This memo covers 8 point defects in crystals that contain chlorine. Their maximum atomic spin moment and gap between filled and empty levels come from PBEsol calculations run in VASP 6.6.1 and are given in the table that follows.

```
crystal   crystal structure                               defect  max. spin moment of an atom (μB)  gap between filled and empty levels (eV)
Cs2HfCl6              Fm-3m         Cs vacancy, cell of 35 atoms                             0.034                                      0.00
LuYCl6                    –     S-doped, sheet, cell of 32 atoms                             0.500                                      0.79
CrClO                     –                         25% N, sheet                             2.663                                      0.00
BaCl2                  Pnma                             12.5% La                             0.359                                      0.06
FeAsCl               Pmn2_1  Fe-on-As antisite, cell of 24 atoms                             2.621                                      0.30
KClO3                P2_1/m          K vacancy, cell of 39 atoms                             0.058                                      0.00
Na6MnCl8              Fm-3m         Na vacancy, cell of 29 atoms                             4.039                                      0.00
KCl               CsCl type            O-doped, cell of 32 atoms                             0.722                                      0.00
```

Knowing the maximum atomic spin moment of a crystal in this set does not tell you much about its gap between filled and empty levels. Of the crystals listed, the Na vacancy in Na6MnCl8 has the largest maximum atomic spin moment (4.039 μB) and the Cs vacancy in Cs2HfCl6 has the smallest maximum atomic spin moment (0.034 μB).